### The effective hole mass, minimum direct gap and effective electron mass of crystals that contain selenium

Calculations with LDA (VWN) in FLEUR MaX-R8.1 supplied the effective hole mass, minimum direct gap and effective electron mass for the 6 crystals that contain selenium listed here. Before these calculations, the structures were relaxed with a different method, PBE. Unlike the other columns, the mean atomic mass was not calculated but derived from each formula.

```
crystal   structure  hole mass (mₑ)  minimum direct gap (eV)  mean atomic mass (u)  electron mass (mₑ)
MgZnSe2        P3m1           0.307                    1.311                    62                0.11
Zn2SeS         P3m1           0.281                    1.145                    60                0.12
SrMgTeSe        R3m           0.387                    1.589                    80                0.15
CaMgTeSe        R3m           0.362                    1.678                    68                0.17
SrSnSe2        R-3m           0.324                    0.970                    91                0.20
Sc2SeO2      I4/mmm           0.494                    1.898                    40                3.21
```

There is a general tendency for the effective electron mass to be larger where the effective hole mass is larger. The trend fails for SrMgTeSe against SrSnSe2: SrMgTeSe leads in effective hole mass (0.387 mₑ against 0.324 mₑ), but its effective electron mass is smaller (0.15 mₑ against 0.20 mₑ). The spread in effective electron mass is bounded by MgZnSe2, at 0.11 mₑ, and Sc2SeO2, at 3.21 mₑ.